### Band gap, formation energy and mean nearest-neighbour distance for a set of crystals that contain scandium

For 8 crystals that contain scandium, band gap, formation energy and mean nearest-neighbour distance were calculated with PBEsol using VASP. The results are given below.

| crystal | structure | band gap (eV) | formation energy (eV/atom) | mean nearest-neighbour distance (Å) |
|---|---|---|---|---|
| Mg4ScAlO7 | P6_3/mmc | 3.402 | −2.98 | 1.946 |
| Mg6ScAl2GaO12 | Pm | 3.171 | −2.71 | 1.946 |
| ScAl4InN6 | C2/m | 2.398 | −1.12 | 2.037 |
| ScGaAg2S4 | I-42m | 1.332 | −0.79 | 2.358 |
| ScSn2BiO6 | Amm2 | 0.000 | −1.66 | 2.071 |
| Sc3RuC4 | Immm | 0.000 | −0.55 | 1.874 |
| La3ScAs4 | Pm-3m | 0.000 | −1.40 | 2.988 |
| YScTi2O6 | P2_1/c | 0.000 | −3.15 | 2.013 |

Of all entries, Sc3RuC4 shows the highest formation energy (−0.55 eV/atom) and YScTi2O6 the lowest (−3.15 eV/atom). Within this set, formation energy does not follow band gap in any clear way. The mean formation energy is −2.62 eV/atom among the 4 crystals that contain oxygen and −0.97 eV/atom among the rest.